This table brings together 6 point defects in crystals that contain oxygen and reports their change in volume per atom and maximum atomic spin moment, which we compute with PBEsol in VASP.

```
crystal   crystal structure                      defect  change in volume (%)  max. spin moment of an atom (μB)
Cs2O                   R-3m                     8.33% N                  1.95                              0.59
BaSnO3     cubic perovskite                      25% Au                 -0.22                              0.45
LiTaO3                  R3c  Al-doped, cell of 40 atoms                 -1.05                              0.43
LuYTa2O8                 C2                     6.25% F                  0.51                              0.40
GeC3O8                   C2  Sb-doped, cell of 24 atoms                 20.60                              0.22
SiO2                  I-4m2                      10% Ag                  0.10                              0.14
```

At the top of the range in change in volume per atom stands Sb-doped GeC3O8 with 20.60 %. At the bottom stands Al-doped LiTaO3 with -1.05 %. The change in volume per atom varies from crystal to crystal without any evident link to the maximum atomic spin moment.